### Electron affinity, band gap and ionisation energy of films with (11-20) faces that contain arsenic

Calculated values of the electron affinity, band gap and ionisation energy for 10 films with (11-20) faces that contain arsenic are summarized below. The calculations used PBE0@PBE as implemented in GPAW 26.7.0. All structures used here were relaxed beforehand with PBEsol.

```
crystal              crystal structure                    film  electron affinity (eV)  band gap (eV)  ionisation energy (eV)
Al2SbAs(11-20)                    P3m1                   6.3 Å                    4.02           1.77                    5.79
AlGa2AsP2(11-20)                  P3m1                   9.8 Å                    3.94           2.15                    6.09
Al2AsP(11-20)                      R3m                   7.9 Å                    3.78           2.55                    6.33
Al2InAsP2(11-20)                  P3m1                   8.0 Å                    3.61           2.65                    6.27
AlTlAsP(11-20)                    P3m1                   8.2 Å                    3.61           2.41                    6.02
AlGaSbAs(11-20)                    R3m                   8.3 Å                    3.55           1.99                    5.54
Ga2AsP(11-20)                      R3m                   7.8 Å                    3.49           2.38                    5.87
In2AsP(11-20)                      R3m                   8.5 Å                    3.43           2.31                    5.74
Ga5In3As2N10(11-20)                  –  8 Å, As at the surface                    3.31           2.75                    6.06
AlAs(11-20)                   wurtzite                   8.0 Å                    3.29           2.99                    6.28
```

A larger band gap is mostly accompanied by a higher ionisation energy in this set, though not in every case. Compared with AlGa2AsP2(11-20), AlTlAsP(11-20) has a larger band gap (2.41 eV versus 2.15 eV) but an ionisation energy that is lower (6.02 eV versus 6.09 eV), contrary to the general tendency.